Listed: bulk modulus and formation energy of 11 crystals that contain arsenic, computed with r2SCAN in the unnamed plane-wave code.

```
crystal,structure,bulk modulus (GPa),formation energy (eV/atom)
Ga2In5As7,R3m,59.73,-0.3833
In6SbAsP4,C222,61.31,-0.3300
Al6SbAsP4,C222,80.52,-0.6101
Al2AsP,P-3m1,102.26,-0.3669
Ga6SbAsP4,C222,77.53,-0.4256
InAs,zinc blende,57.56,-0.3947
AlAs,NiAs type,93.06,-0.3160
In3AsN2,I-4m2,100.47,-0.0180
Al2AsP,P-6m2,102.58,-0.3654
In4Bi3As,P-43m,40.06,-0.1299
In2BAsP2,Cm,80.40,-0.1347
```

Al2AsP (P-6m2) has the highest bulk modulus in the table, at 102.58 GPa. In4Bi3As has the lowest, at 40.06 GPa. No clear relation between the bulk modulus and the formation energy is seen in this table. Similar bulk modulus does not imply similar formation energy, as shown by Al2AsP (P-3m1) (102.26 GPa, -0.3669 eV/atom) and In3AsN2 (100.47 GPa, -0.0180 eV/atom). Averaged over the 4 crystals that contain aluminium, the bulk modulus is 94.61 GPa. Over the remaining crystals it is 68.15 GPa. Going down a group in the series Al6SbAsP4 80.52 GPa, Ga6SbAsP4 77.53 GPa, In6SbAsP4 61.31 GPa, the bulk modulus goes down at every step.